We calculated the elastic constant C44, volume per atom and Debye temperature of 12 crystals of two elements with PET-OMat-S as implemented in UPET, and the values are collected in the table.

| crystal | structure | C44 (GPa) | volume per atom (Å³) | elastic Debye temperature (K) |
|---|---|---|---|---|
| Mn3Al | Fm-3m | 114.3 | 11.94 | 510.26 |
| VMo3 | Fm-3m | 74.0 | 15.15 | 425.31 |
| RuSi | P2_13 | 123.3 | 13.26 | 460.48 |
| CoGe | CsCl type | 19.1 | 12.53 | 222.40 |
| PdSe | P4_2/mmc | 8.9 | 22.60 | 161.55 |
| Si9Sn | R3m | 45.9 | 21.73 | 504.76 |
| YRh | CsCl type | 34.2 | 20.21 | 287.88 |
| LuBi | rock salt | 16.0 | 30.44 | 167.06 |
| GeTe | R3m | 23.7 | 28.34 | 197.03 |
| InAs | Pa-3 | 23.9 | 26.96 | 225.59 |
| WSi2 | I4/mmm | 168.1 | 13.67 | 558.32 |
| HfCo3 | R-3m | 45.3 | 12.77 | 305.54 |

The elastic constant C44 ranged from 8.9 GPa for PdSe to 168.1 GPa for WSi2. When the crystals were compared pairwise, the one with the higher elastic constant C44 usually also had the higher Debye temperature. The trend was broken by VMo3 and Si9Sn: although the elastic constant C44 was higher for VMo3 (74.0 GPa) than for Si9Sn (45.9 GPa), the Debye temperature of VMo3 was lower, at 425.31 K against 504.76 K. For Si9Sn and HfCo3, the elastic constant C44 was almost equal, 45.9 GPa versus 45.3 GPa, while the Debye temperature was 504.76 K for Si9Sn and 305.54 K for HfCo3.